Mean nearest-neighbour distance and electronic permittivity across a set of crystals that contain lead

The workflow computed mean nearest-neighbour distance and electronic permittivity for 6 crystals that contain lead. It used PBE+D3(BJ) as the method and Quantum ESPRESSO as the program. The results are collected in the following table.

```
crystal	mean nearest-neighbour distance (Å)	electronic relative permittivity
PbF4 (I4/mmm)	2.062	2.97
ZnPb3O4 (P4mm)	2.222	6.32
SnPbCl6 (R3)	2.524	3.59
SnPbBr6 (R3)	2.698	4.62
Pb2I3Br (P3m1)	3.176	5.83
PbI2 (CdI2 type)	3.237	6.33
```

Sorting by electronic permittivity gives a rough picture of the mean nearest-neighbour distance. Crystals with a higher electronic permittivity mostly also have a larger mean nearest-neighbour distance. Compare ZnPb3O4 with SnPbBr6. The electronic permittivity is 6.32 for ZnPb3O4 and 4.62 for SnPbBr6, so it is higher for ZnPb3O4. The mean nearest-neighbour distance is 2.222 Å for ZnPb3O4 and 2.698 Å for SnPbBr6, which is smaller for ZnPb3O4.